Calculated maximum gap near the Fermi level, distance to the site's neighbours and change in volume per atom for point defects in crystals that contain tellurium

For each of 6 point defects in crystals that contain tellurium, the maximum gap near the Fermi level, distance to the site's neighbours and change in volume per atom were calculated with PBE+D3(BJ), using VASP 6.6.1, and are entered in the table.

```json
[
  {"crystal": "Mo2TeSe3", "crystal structure": "P3m1", "defect": "S-doped, cell of 24 atoms", "max. gap near the Fermi level (eV)": 0.59, "mean distance to neighbours (Å)": 2.416, "change in volume (%)": -0.8},
  {"crystal": "Bi2Te3", "crystal structure": "R-3m", "defect": "12.5% Pb", "max. gap near the Fermi level (eV)": 0.30, "mean distance to neighbours (Å)": 3.191, "change in volume (%)": -0.6},
  {"crystal": "Mo2TeSe2S", "crystal structure": "P3m1", "defect": "12.5% Sb", "max. gap near the Fermi level (eV)": 0.29, "mean distance to neighbours (Å)": 2.822, "change in volume (%)": 3.5},
  {"crystal": "Sb2TeSe2", "crystal structure": "R-3m", "defect": "12.5% Mg", "max. gap near the Fermi level (eV)": 0.47, "mean distance to neighbours (Å)": 2.873, "change in volume (%)": -2.5},
  {"crystal": "W2TeSe3", "crystal structure": "P3m1", "defect": "8.33% Sb", "max. gap near the Fermi level (eV)": 0.59, "mean distance to neighbours (Å)": 2.745, "change in volume (%)": 0.7},
  {"crystal": "In2TeSe", "crystal structure": "R3m", "defect": "7.14% Zn, −4.5% biaxial strain in the (0001) plane", "max. gap near the Fermi level (eV)": 0.66, "mean distance to neighbours (Å)": 2.628, "change in volume (%)": -1.4}
]
```

Most crystals with a larger maximum gap near the Fermi level have a smaller distance to the site's neighbours, but the trend is not strict. Bi2Te3 with 12.5% Pb goes against this: its maximum gap near the Fermi level is larger than that of Mo2TeSe2S with 12.5% Sb (0.30 eV against 0.29 eV), yet its distance to the site's neighbours of 3.191 Å is larger than the 2.822 Å of Mo2TeSe2S with 12.5% Sb. Range of distance to the site's neighbours: from 2.416 Å for S-doped Mo2TeSe3 up to 3.191 Å for Bi2Te3 with 12.5% Pb.